### Calculated Poisson's ratio, elastic constant C11 and volume per atom for crystals of three elements

Calculations with PBE, run in VASP, gave the Poisson's ratio, elastic constant C11 and volume per atom of 14 crystals of three elements, which are listed in the table.

```
crystal	Poisson's ratio	C11 (GPa)	volume per atom (Å³)
Eu3GaO (Pm-3m)	0.273	82.8	24.3
AlInAs2 (P-4m2)	0.267	106.9	26.3
B2PN (P3m1)	0.164	444.0	8.9
LaH2Cl (P6/mmm)	0.357	91.3	21.0
Pb2TeS (R-3m)	0.258	77.5	31.0
Ga2SbP (P3m1)	0.244	102.3	25.3
KZnF3 (cubic perovskite)	0.300	117.2	14.1
LiBeBi (P6_3/mmc)	0.244	121.8	21.2
AlNi2W (Heusler)	0.396	228.5	12.9
AlGa2As3 (P3m1)	0.237	124.4	23.7
Ba2HfO4 (I4/mmm)	0.270	222.4	17.1
ZnSiO3 (R32)	0.332	333.9	9.2
CdHg4Te5 (I-4m2)	0.332	55.9	36.8
CaPbTe2 (P4/mmm)	0.256	67.7	34.2
```

The volume per atom and the elastic constant C11 mostly ran in opposite directions: crystals with a larger volume per atom generally showed a lower elastic constant C11. Against this tendency, AlInAs2 had a larger volume per atom than Eu3GaO (26.3 Å³ against 24.3 Å³) but an elastic constant C11 that was higher (106.9 GPa against 82.8 GPa).